Below are calculated values of the mean nearest-neighbour distance and density for 10 crystals that contain tellurium. The method is PBE+D3(BJ), and the program is GPAW. The mean atomic mass is not a result of the calculations. It follows from the formula.

| crystal | structure | mean nearest-neighbour distance (Å) | mean atomic mass (u) | density (g/cm³) |
|---|---|---|---|---|
| VMoTeS3 | P3m1 | 2.43 | 61.8 | 5.61 |
| Cu2TeS | P4mm | 2.38 | 71.7 | 6.50 |
| TiSnTeSeS2 | P3m1 | 2.58 | 72.9 | 5.25 |
| CuTe2Cl | P2_1/c | 2.44 | 88.5 | 5.66 |
| WMoTe2S2 | Pm | 2.52 | 99.9 | 7.76 |
| BiSb3Te3Se3 | Pm | 2.92 | 119.4 | 6.77 |
| Hf2TeSe3 | P-3m1 | 2.72 | 120.2 | 7.90 |
| W3MoTe4Se4 | Pmm2 | 2.59 | 122.8 | 9.22 |
| YBiTe3 | R3m | 3.03 | 136.1 | 6.86 |
| Hf2Te3Se | P3m1 | 2.82 | 136.5 | 8.14 |

- As a tendency, the mean atomic mass is higher in crystals whose mean nearest-neighbour distance is larger. This does not hold for every pair.
- BiSb3Te3Se3 and W3MoTe4Se4 go against this tendency. The mean nearest-neighbour distance of BiSb3Te3Se3 is larger, 2.92 Å against 2.59 Å. Yet its mean atomic mass is lower, 119.4 u against 122.8 u.
- The mean nearest-neighbour distance ranges from 2.38 Å for Cu2TeS to 3.03 Å for YBiTe3.